Summary of volume per atom, effective electron mass and density across crystals that contain lithium

Entries: 10 crystals that contain lithium. Columns: volume per atom, effective electron mass and density, as calculated with r2SCAN in GPAW.

| crystal | structure | volume per atom (Å³) | electron mass (mₑ) | density (g/cm³) |
|---|---|---|---|---|
| LiInS2 | I-42d | 22.874 | 0.320 | 3.37 |
| LiBr | rock salt | 20.758 | 0.360 | 3.47 |
| LiAlSe2 | R3m | 23.209 | 0.210 | 3.43 |
| Li2SeS | P6_3mc | 18.050 | 0.410 | 2.87 |
| LiO | P6_3/mmc | 8.200 | 0.893 | 2.32 |
| LiGaSe2 | I-42d | 23.433 | 0.276 | 4.16 |
| CsLiAu2Cl6 | I-4m2 | 29.008 | 0.180 | 4.27 |
| LiBiSe2 | R-3m | 24.366 | 0.212 | 6.37 |
| Li2HCl | R-3m | 13.206 | 0.480 | 1.58 |
| Li2Se | Pn-3m | 27.919 | 0.370 | 1.84 |

The effective electron mass spans 0.180 mₑ (CsLiAu2Cl6) to 0.893 mₑ (LiO). Where the density is higher, the effective electron mass is smaller in most cases. LiGaSe2 and LiAlSe2 run against this: LiGaSe2 has the higher density (4.16 g/cm³ against 3.43 g/cm³), yet its effective electron mass is larger, 0.276 mₑ against 0.210 mₑ.